Calculations with SevenNet-l3i5 in SevenNet 0.13.0 supply the bulk modulus, volume per atom, longitudinal speed of sound and transverse speed of sound of 15 crystals that contain copper, which the following table sets side by side.

| crystal | structure | bulk modulus (GPa) | volume per atom (Å³) | longitudinal speed of sound (km/s) | transverse speed of sound (km/s) |
|---|---|---|---|---|---|
| LiCuO2 | C2/m | 88.26 | 9.78 | 5.628 | 2.9 |
| CuCl | wurtzite | 50.69 | 19.69 | 3.908 | 1.5 |
| MnCu3O4 | Fmmm | 128.56 | 11.62 | 5.339 | 2.0 |
| GaCuS2 | P3m1 | 68.99 | 19.29 | 4.925 | 2.5 |
| AlInCu3O6 | R3m | 149.63 | 11.70 | 5.612 | 1.8 |
| Al5CuRu | P-6m2 | 119.32 | 14.97 | 5.849 | 2.6 |
| CoCu | P-3m1 | 200.51 | 11.46 | 5.547 | 2.5 |
| InCu2N | R-3m | 98.53 | 13.67 | 3.886 | 1.3 |
| GaInCu2O4 | P-3m1 | 140.33 | 12.74 | 5.689 | 2.7 |
| NiCuAg2Sn4 | C2/m | 62.72 | 21.30 | 3.260 | 1.4 |
| InCuAgPt | Pmmm | 126.04 | 16.57 | 3.668 | 1.5 |
| AlCu2Rh | P4/mmm | 156.47 | 13.08 | 5.164 | 2.4 |
| LaAl2Cu3O6 | C2/m | 135.86 | 12.37 | 6.234 | 3.2 |
| Ni2CuSn3 | R-3c | 97.51 | 17.89 | 3.862 | 1.5 |
| Al5CoCu | Cm | 110.94 | 14.31 | 6.180 | 3.0 |

The table shows an opposing tendency: a higher bulk modulus usually goes with a smaller volume per atom. With a bulk modulus of 156.47 GPa, AlCu2Rh outranks LiCuO2 at 88.26 GPa. Its volume per atom, however, comes out larger: 13.08 Å³ for AlCu2Rh against 9.78 Å³ for LiCuO2.

With a bulk modulus of 128.56 GPa against 126.04 GPa, MnCu3O4 and InCuAgPt look alike, yet their volumes per atom differ clearly: 11.62 Å³ for MnCu3O4, 16.57 Å³ for InCuAgPt. CoCu has the highest bulk modulus in the table, 200.51 GPa, while CuCl has the lowest, 50.69 GPa.

Whether every one of these crystals can be made is a question such calculations leave open. Some exist only on paper.